Calculations with PBEsol in Quantum ESPRESSO 7.5 supplied the static permittivity, birefringence and refractive index shown below for 16 crystals that contain oxygen.

<table>
<tr><th>crystal</th><th>structure</th><th>static relative permittivity</th><th>birefringence, extraordinary less ordinary index</th><th>long-wavelength refractive index</th></tr>
<tr><td>LiNbO3</td><td>R-3</td><td>21.9</td><td>-0.42</td><td>2.1</td></tr>
<tr><td>Zn2SiO4</td><td>I-42d</td><td>9.5</td><td>-0.02</td><td>1.9</td></tr>
<tr><td>TiO2</td><td>Fd-3m</td><td>7.1</td><td>0.00</td><td>1.8</td></tr>
<tr><td>SnO2</td><td>Fd-3m</td><td>7.5</td><td>0.00</td><td>1.6</td></tr>
<tr><td>SiO2</td><td>P3_121</td><td>4.7</td><td>0.01</td><td>1.6</td></tr>
<tr><td>ZnO2</td><td>Pa-3</td><td>10.3</td><td>0.00</td><td>2.0</td></tr>
<tr><td>Ba3ZrHf2O9</td><td>P4/mmm</td><td>45.7</td><td>0.00</td><td>2.2</td></tr>
<tr><td>SrSiO3</td><td>cubic perovskite</td><td>19.9</td><td>0.00</td><td>2.0</td></tr>
<tr><td>CaMoSnO6</td><td>P312</td><td>26.9</td><td>-0.41</td><td>2.2</td></tr>
<tr><td>ZnCdC2O6</td><td>R-3</td><td>10.2</td><td>-0.25</td><td>1.9</td></tr>
<tr><td>BiVO4</td><td>I4_1/amd</td><td>33.7</td><td>0.36</td><td>2.4</td></tr>
<tr><td>ScInO3</td><td>P6_3/mmc</td><td>16.4</td><td>-0.02</td><td>2.2</td></tr>
<tr><td>HfTiO4</td><td>P4/nbm</td><td>31.8</td><td>0.14</td><td>2.4</td></tr>
<tr><td>ZnIn2O4</td><td>spinel</td><td>11.3</td><td>0.00</td><td>2.2</td></tr>
<tr><td>SrHfO3</td><td>I4/mcm</td><td>35.9</td><td>0.03</td><td>2.1</td></tr>
<tr><td>Na2MoO4</td><td>spinel</td><td>6.3</td><td>0.00</td><td>1.7</td></tr>
</table>

No crystal in the table exceeds the static permittivity of Ba3ZrHf2O9, which is 45.7, and none falls below that of SiO2, which is 4.7. There is a general tendency for the refractive index to be higher in crystals with a higher static permittivity.

One exception is LiNbO3: its static permittivity of 21.9 is higher than the 11.3 of ZnIn2O4, but its refractive index, 2.1, is lower than that of ZnIn2O4, 2.2. Among the entries, 3 crystals contain hafnium. Their mean static permittivity is 37.8, while that of the others is 14.3.

Calculations of this kind do not show whether all of these crystals can be made, and some exist only on paper.